We take 19 point defects in crystals that contain iron and compare their substitution energy and distance to the site's neighbours, calculated with r2SCAN using the unnamed code.

| crystal | crystal structure | defect | substitution energy (eV) | mean distance to neighbours (Å) |
|---|---|---|---|---|
| BaFeO3 | P6_3/mmc | Co-doped, cell of 30 atoms | 0.875 | 1.913 |
| CrFeO3 | R-3 | Co-doped, cell of 40 atoms | 1.337 | 1.957 |
| Fe2O3 | R-3c | P-doped, cell of 40 atoms | −0.433 | 2.121 |
| CsFeS2 | Immm | P-doped, cell of 32 atoms | 2.296 | 2.176 |
| LiFeP | P4/nmm | Pt-doped, cell of 24 atoms | −0.639 | 2.347 |
| La2FeCoSi2 | P-4m2 | Ga-doped, cell of 24 atoms | 1.000 | 2.422 |
| VAlFe2 | Heusler | Mn-doped, cell of 32 atoms | 0.404 | 2.448 |
| Al5FeCu4 | P4/mmm | Co-doped, cell of 40 atoms | −0.569 | 2.451 |
| Fe3Ge | Fm-3m | Co-doped, cell of 32 atoms | −0.466 | 2.470 |
| FeCo2Ge | Heusler | Al-doped, cell of 32 atoms | −1.039 | 2.478 |
| FeNi3 | Cu3Au type | Si-doped, cell of 32 atoms | −0.465 | 2.489 |
| FeNi | P4/mmm | Mn-doped, cell of 32 atoms | −0.050 | 2.534 |
| Fe | bcc | Mg-doped, cell of 32 atoms | 0.938 | 2.551 |
| FeCo2Si | Heusler | Pb-doped, cell of 32 atoms | 3.583 | 2.567 |
| Fe6Ge2B | P-62m | Sb-doped, cell of 27 atoms | 1.355 | 2.580 |
| LiLa2FeO6 | R-3 | Ca-doped, cell of 40 atoms | 4.042 | 2.624 |
| FePt3 | P4/mmm | Pd-doped, cell of 32 atoms | 0.174 | 2.745 |
| Nb2FePtSn2 | I-42d | P-doped, cell of 24 atoms | 0.216 | 2.778 |
| FeGe | P2_13 | In-doped, cell of 32 atoms | 0.440 | 2.800 |

In this table, distance to the site's neighbours and substitution energy show no clear relation. Ca-doped LiLa2FeO6 has the highest substitution energy in the table, 4.042 eV, while Al-doped FeCo2Ge has the lowest, −1.039 eV.

The defect energies are for neutral defects, with atoms exchanged with the pure elements.